## Properties of point defects in crystals that contain zinc: change in volume per atom, maximum gap near the Fermi level and distance to the site's neighbours

The table below lists the change in volume per atom, maximum gap near the Fermi level and distance to the site's neighbours of 12 point defects in crystals that contain zinc, calculated with PBE in VASP.

```
crystal     crystal structure                                              defect  change in volume (%)  max. gap near the Fermi level (eV)  mean distance to neighbours (Å)
ZnAl2Se4                  I-4                          Cd-doped, cell of 35 atoms                   0.8                                2.01                           2.6460
Zn8SeS7                  P3m1                                            4.17% Li                  -0.1                                1.72                           2.4094
ZnS                  wurtzite  12.5% Br, −0.5% biaxial strain in the (0001) plane                   3.1                                1.52                           2.7996
MgZn2O3                  Imm2                          Al-doped, cell of 30 atoms                  -0.1                                1.48                           1.8119
Mg3Zn2O5                 C2/m                          Cu-doped, cell of 30 atoms                  -0.1                                1.39                           2.1634
MgZnSe2                  P3m1                          Br-doped, cell of 32 atoms                   2.3                                1.34                           2.7866
Zn2SeS                 P6_3mc                           N-doped, cell of 32 atoms                  -3.2                                1.20                           1.9941
ZnAl6SnN8                  Pm                           O-doped, cell of 32 atoms                   0.7                                1.04                           2.0438
ZnCdTe2                 P-4m2                          Sb-doped, cell of 32 atoms                   2.1                                0.71                           3.0192
ZnHgS2                     Cm                                            16.7% Al                  -1.1                                0.70                           2.2983
Zn2Cd2HgS5                R3m                          Cl-doped, cell of 30 atoms                   3.2                                0.54                           2.8644
ZnSe                 wurtzite    12.5% Fe, +2% biaxial strain in the (0001) plane                  -0.2                                0.46                           2.4820
```

The largest maximum gap near the Fermi level belongs to Cd-doped ZnAl2Se4 (2.01 eV), the smallest to ZnSe with 12.5% Fe (0.46 eV). The distance to the site's neighbours and the maximum gap near the Fermi level of these crystals show no evident connection.